For 13 crystals that contain oxygen, the minimum optical phonon frequency, elastic constant C12 and elastic constant C11 were calculated with SevenNet-0 in SevenNet. The values are collected in the following table.

| crystal | min. optical phonon at Γ (cm⁻¹) | C12 (GPa) | C11 (GPa) |
|---|---|---|---|
| SrCaNb2O6 (P4/mmm) | −79 | 101.31 | 332 |
| ScTiAl2O6 (R3) | 201 | 167.47 | 327 |
| HfO2 (I4_1/amd) | 105 | 93.21 | 325 |
| ZrAl2PbO6 (P4/mmm) | −226 | 170.57 | 311 |
| Zr4HfC2O3 (R-3m) | 35 | 185.67 | 305 |
| TlAgGe2O6 (R-3) | 20 | 97.41 | 211 |
| BaPbO3 (cubic perovskite) | 52 | 44.27 | 204 |
| Mg2Zn3O5 (I-4m2) | 93 | 61.16 | 197 |
| LaGdO3 (P3m1) | 92 | 124.93 | 191 |
| CaTiO2F2 (R3m) | 104 | 136.54 | 161 |
| Be4Se3O (P-43m) | 61 | 50.38 | 123 |
| Zn4SiGeO8 (P3m1) | 12 | 118.98 | 117 |
| BaCa3O (Pm-3m) | −231 | 26.05 | 30 |

Knowing the elastic constant C11 of a crystal in this table gives no clear indication of its minimum optical phonon frequency. The minimum optical phonon frequency ranges from −231 cm⁻¹ for BaCa3O to 201 cm⁻¹ for ScTiAl2O6. A mean minimum optical phonon frequency of −69 cm⁻¹ is found for the 3 crystals that contain calcium, compared with 44 cm⁻¹ for the rest. In the phonon table, negative frequencies denote imaginary modes. An imaginary mode shows that the structure is not stable in this form.